## Table of shear modulus, longitudinal speed of sound, formation energy and volume per atom for crystals that contain gallium

For 7 crystals that contain gallium, the shear modulus, longitudinal speed of sound, formation energy and volume per atom were calculated with PET-MAD-S 1.6 using UPET, and the results are collected in the following table.

```json
[
  {"crystal": "Al2GaB3N6", "structure": "P31m", "shear modulus (GPa)": 141.36, "longitudinal speed of sound (km/s)": 10.67, "formation energy (eV/atom)": -0.9422, "volume per atom (Å³)": 8.3},
  {"crystal": "GaBAsP", "structure": "Pmm2", "shear modulus (GPa)": 75.38, "longitudinal speed of sound (km/s)": 6.65, "formation energy (eV/atom)": -0.1771, "volume per atom (Å³)": 16.7},
  {"crystal": "Ga3Pd4Si", "structure": "R3", "shear modulus (GPa)": 48.67, "longitudinal speed of sound (km/s)": 4.64, "formation energy (eV/atom)": -0.6290, "volume per atom (Å³)": 14.5},
  {"crystal": "GaInC3N6", "structure": "R3c", "shear modulus (GPa)": 33.40, "longitudinal speed of sound (km/s)": 5.88, "formation energy (eV/atom)": -0.1073, "volume per atom (Å³)": 12.5},
  {"crystal": "GaIn3Sb2P2", "structure": "Cmm2", "shear modulus (GPa)": 26.52, "longitudinal speed of sound (km/s)": 4.13, "formation energy (eV/atom)": -0.2500, "volume per atom (Å³)": 28.6},
  {"crystal": "Zn4AlGaAg2Se8", "structure": "Amm2", "shear modulus (GPa)": 22.73, "longitudinal speed of sound (km/s)": 4.08, "formation energy (eV/atom)": -0.7458, "volume per atom (Å³)": 23.7},
  {"crystal": "Mg4Ga2Ag2Se7S", "structure": "Pm", "shear modulus (GPa)": 17.44, "longitudinal speed of sound (km/s)": 4.16, "formation energy (eV/atom)": -1.0185, "volume per atom (Å³)": 25.2}
]
```

The highest longitudinal speed of sound in the table belongs to Al2GaB3N6 (10.67 km/s), while Zn4AlGaAg2Se8 has the lowest (4.08 km/s). A higher shear modulus usually goes together with a higher longitudinal speed of sound in this table. Not every pair follows this rule. With 48.67 GPa against 33.40 GPa, Ga3Pd4Si has a higher shear modulus than GaInC3N6, but its longitudinal speed of sound is lower: 4.64 km/s compared with 5.88 km/s.